# Point defects in crystals that contain vanadium: gap between filled and empty levels and maximum atomic spin moment

Using VASP 6.6.1 and r2SCAN, we calculated the gap between filled and empty levels and maximum atomic spin moment of 9 point defects in crystals that contain vanadium, and the table that follows lists them for each crystal. All calculations start from structures that were relaxed with PBEsol in a previous step.

| crystal | crystal structure | defect | gap between filled and empty levels (eV) | max. spin moment of an atom (μB) |
|---|---|---|---|---|
| VGaC2 | P6_3mc | 25% Hg | 0.00 | 0.34 |
| Mg2VBr6 | P-31m | Mn-doped, cell of 27 atoms | 2.08 | 4.49 |
| V2AuSbO7 | C2 | 16.7% Ti | 0.08 | 0.21 |
| VO2 | Pnma | N-doped, cell of 24 atoms | 0.00 | 1.08 |
| Li2VCuS4 | P-42m | Mo-doped, cell of 32 atoms | 0.28 | 0.68 |
| VPbO3 | P4mm | H-doped, cell of 30 atoms | 0.75 | 1.75 |
| YVO4 | I4_1/amd | Ti-doped, cell of 36 atoms | 0.13 | 0.17 |
| Li3VO4 | Pmn2_1 | V vacancy, cell of 31 atoms | 1.08 | 0.46 |
| VCr2O6 | P4_2/mnm | Nb-doped, cell of 36 atoms | 0.00 | 2.46 |

Of all the crystals here, Mn-doped Mg2VBr6 has the largest maximum atomic spin moment (4.49 μB), while Ti-doped YVO4 has the smallest (0.17 μB). The maximum atomic spin moment and the gap between filled and empty levels do not appear to be related in any clear way for these crystals.